### Change in volume per atom and distance to the site's neighbours of strontium-doped crystals

The following table gives calculated change in volume per atom and distance to the site's neighbours for 13 strontium-doped crystals. The calculations used PET-OMat-S and were carried out in UPET 0.3.1.

| crystal | crystal structure | defect | change in volume (%) | mean distance to neighbours (Å) |
|---|---|---|---|---|
| Ac2ZnPb | Heusler | Sr-doped, cell of 32 atoms | 0.100 | 3.5301 |
| KBa4Sb3O | Fmmm | Sr-doped, cell of 36 atoms | -0.763 | 2.3842 |
| LaYAl2O6 | R32 | Sr-doped, cell of 40 atoms | 0.852 | 2.4571 |
| CaPt5 | P6/mmm | Sr-doped, cell of 36 atoms | 0.495 | 3.3942 |
| K2PdCl4 | P4/mmm | Sr-doped, +0.75% biaxial strain in the (001) plane, cell of 28 atoms | -1.224 | 3.0797 |
| KNbO3 | Amm2 | Sr-doped, cell of 30 atoms | -2.433 | 2.8233 |
| BaF2 | fluorite | Sr-doped, cell of 24 atoms | -2.330 | 2.6121 |
| La3NbO7 | Pnma | Sr-doped, cell of 44 atoms | 0.293 | 2.5931 |
| LaInPd2 | P6_3/mmc | Sr-doped, cell of 32 atoms | 0.467 | 3.1910 |
| YN | rock salt | Sr-doped, cell of 54 atoms | 0.864 | 2.5781 |
| CaSi2 | R-3m | Sr-doped, cell of 36 atoms | 0.956 | 3.1601 |
| BaO | rock salt | Sr-doped, cell of 32 atoms | -1.192 | 2.7088 |
| Ba5Al5Pb | P-6m2 | Sr-doped, cell of 33 atoms | -0.977 | 3.5012 |

The largest change in volume per atom in the table belongs to Sr-doped CaSi2, and the smallest change in volume per atom belongs to Sr-doped KNbO3. In this table, distance to the site's neighbours and change in volume per atom show no clear relation to each other. The 3 crystals that contain potassium have a mean change in volume per atom of -1.473 %. The others average -0.047 %. Compare Sr-doped BaF2 (distance to the site's neighbours 2.6121 Å) with Sr-doped YN (distance to the site's neighbours 2.5781 Å). The distance to the site's neighbours is nearly the same, yet the change in volume per atom is -2.330 % in one case and 0.864 % in the other.